**Volume per atom and density in crystals of space group P6/mmm**

For this comparison I took 8 crystals of space group P6/mmm and calculated their volume per atom and density with PBE, using VASP. The mean atomic mass is not a result of the calculations. I read it off the formula.

| crystal | mean atomic mass (u) | volume per atom (Å³) | density (g/cm³) |
|---|---|---|---|
| Sr4HfO | 90.83 | 33.9 | 4.5 |
| Al2Te2O | 65.03 | 33.0 | 3.3 |
| Si2Br3 | 59.18 | 35.2 | 2.8 |
| Ga2SeS2 | 56.51 | 26.4 | 3.6 |
| SrCl2 | 52.84 | 26.6 | 3.3 |
| EuH4 | 31.20 | 14.8 | 3.5 |
| Al2SiO | 24.51 | 16.8 | 2.4 |
| Ca2B5 | 19.17 | 19.8 | 1.6 |

Crystals with a higher mean atomic mass mostly turn out to have a larger volume per atom as well. EuH4 and Ca2B5 break the pattern. With 31.20 u, EuH4 has the higher mean atomic mass (against 19.17 u for Ca2B5), while its volume per atom of 14.8 Å³ is smaller than the 19.8 Å³ of Ca2B5. The largest volume per atom in the table belongs to Si2Br3, at 35.2 Å³, and the smallest to EuH4, at 14.8 Å³.